This table gives calculated values of the maximum shift of a host atom and outward shift of the neighbours for 14 point defects in crystals that contain mercury, with every calculation done in VASP at the r2SCAN level.

```
crystal      crystal structure                                                defect  max. shift of a host atom (Å)  mean outward shift of neighbours (Å)
CdHg2Te2Se                P3m1                   Te-on-Se antisite, cell of 24 atoms                          0.136                                 0.118
Na2Li4HgPb              P4/mmm                          Hg vacancy, cell of 31 atoms                          0.108                                 0.066
LiHg3                 P6_3/mmc                   Hg-on-Li antisite, cell of 24 atoms                          0.076                                 0.062
KHg2                      Imma                           K vacancy, cell of 23 atoms                          0.131                                −0.043
Cd3Hg3Se4S2               P3m1            Hg vacancy (site 1 of 3), cell of 35 atoms                          0.239                                −0.055
MgCd2Hg3Te6               P3m1  Te vacancy (next to 3 Hg and 1 Mg), cell of 35 atoms                          1.807                                −0.076
Na4HgP2                   R-3m           Na vacancy (10-fold site), cell of 27 atoms                          0.371                                −0.101
ZnHgS2                     R3m                   Zn-on-Hg antisite, cell of 28 atoms                          0.222                                −0.186
HgTe                  wurtzite                          Hg vacancy, cell of 35 atoms                          0.265                                −0.256
ZnCdHgTe3                 P3m1  Te vacancy (next to 1 Cd and 3 Hg), cell of 23 atoms                          2.678                                −0.319
Be2Hg5Te7                  R3m            Hg vacancy (site 4 of 5), cell of 41 atoms                          0.360                                −0.341
Cd5HgSe3S3                P3m1             S vacancy (site 3 of 3), cell of 35 atoms                          0.837                                −0.357
ZnHgTeSe                  P3m1                          Se vacancy, cell of 35 atoms                          0.745                                −0.367
TiHg4GeSe8                  C2            Se vacancy (site 3 of 4), cell of 27 atoms                          1.200                                −0.672
```

The outward shift of the neighbours and the maximum shift of a host atom appear to be inversely linked, since a larger outward shift of the neighbours generally comes with a smaller maximum shift of a host atom in this set. One exception can be seen when comparing the Te vacancy in MgCd2Hg3Te6 with the Hg vacancy in Be2Hg5Te7. Although the Te vacancy in MgCd2Hg3Te6 has the larger outward shift of the neighbours (−0.076 Å against −0.341 Å), its maximum shift of a host atom of 1.807 Å is larger than that of the Hg vacancy in Be2Hg5Te7, which is 0.360 Å. At 0.118 Å, the outward shift of the neighbours of the Te-on-Se antisite in CdHg2Te2Se is the largest in the table, whereas the Se vacancy in TiHg4GeSe8 has the smallest outward shift of the neighbours, with −0.672 Å.